We calculated the ionisation energy and minimum direct gap of 6 films with (10-10) faces at the r2SCAN+rVV10 level with VASP 6.6.1. The values are listed in the table below. All calculations used structures that had been relaxed beforehand with PBE.

```
crystal,crystal structure,film,ionisation energy (eV),minimum direct gap (eV)
Lu2Sc4Al3N9(10-10),–,"8 Å, Lu at the surface",3.56,0.720
MgS(10-10),P6_3mc,10.5 Å,4.49,0.721
SiGe3(10-10),P6_3mc,"7.0 Å, H-capped",4.75,1.294
CdTe(10-10),wurtzite,12.1 Å,5.59,1.564
GaN(10-10),wurtzite,8.4 Å,5.91,1.802
SiC(10-10),wurtzite,"10.7 Å, H-capped",5.16,3.423
```

SiC(10-10) shows the largest minimum direct gap of all entries, 3.423 eV. At the other end of the range lies Lu2Sc4Al3N9(10-10), with 0.720 eV. Crystals with a higher ionisation energy generally also have a larger minimum direct gap, although the trend is not without exceptions. A comparison of CdTe(10-10) and SiC(10-10) runs against this tendency. CdTe(10-10) has the higher ionisation energy of the two (5.59 eV against 5.16 eV), while its minimum direct gap (1.564 eV) is smaller than that of SiC(10-10) (3.423 eV).